Using the unnamed code with r2SCAN, the minimum direct gap and electron affinity were calculated for 7 films with (0001) faces, and the table below gives the values.

```
crystal       crystal structure    film  minimum direct gap (eV)  electron affinity (eV)
In2O3(0001)                R-3c   4.8 Å                      1.7                    4.01
GeO2(0001)               P3_221  19.0 Å                      4.3                    4.53
Ge3N4(0001)              P6_3/m   4.7 Å                      0.8                    5.57
ScInO3(0001)                R-3  14.2 Å                      3.5                    2.86
MgGeO3(0001)                R-3  18.6 Å                      4.8                    1.20
SiO2(0001)               P3_221  12.7 Å                      4.6                    4.19
Sn3N4(0001)              P6_3/m   3.5 Å                      1.7                    4.73
```

Where the minimum direct gap is larger, the electron affinity is mostly smaller. Compared with In2O3(0001), GeO2(0001) has the larger minimum direct gap (4.3 eV against 1.7 eV). Even so, its electron affinity is larger: 4.53 eV against 4.01 eV. The electron affinity spans from 1.20 eV for MgGeO3(0001) up to 5.57 eV for Ge3N4(0001).